All entries are calculated values: the density, mean nearest-neighbour distance and minimum direct gap of 10 crystals of space group Cmmm, computed with SCAN using VASP 6.6.1. Whether each of these crystals can actually be made is not established by such calculations. Some are known only on paper.

| crystal | density (g/cm³) | mean nearest-neighbour distance (Å) | minimum direct gap (eV) |
|---|---|---|---|
| TiPbO4 | 7.270 | 1.9971 | 1.168 |
| TiSiO4 | 4.265 | 1.8190 | 1.447 |
| Mg3HgO4 | 6.577 | 2.1317 | 1.577 |
| TiGeO4 | 5.157 | 1.9084 | 1.669 |
| HfGeO4 | 8.050 | 1.9301 | 2.199 |
| ZrGe2SnO8 | 6.116 | 1.9323 | 2.399 |
| HfSiO4 | 7.489 | 1.8395 | 2.426 |
| ScNbO4 | 4.724 | 1.9934 | 2.658 |
| Si2GeSnO8 | 5.650 | 1.8176 | 3.285 |
| HfSi2SnO8 | 6.714 | 1.8346 | 3.620 |

The density shows no systematic dependence on the mean nearest-neighbour distance for these crystals. Although the mean nearest-neighbour distance of HfGeO4, 1.9301 Å, is almost equal to that of ZrGe2SnO8, 1.9323 Å, their densities differ clearly, at 8.050 g/cm³ and 6.116 g/cm³.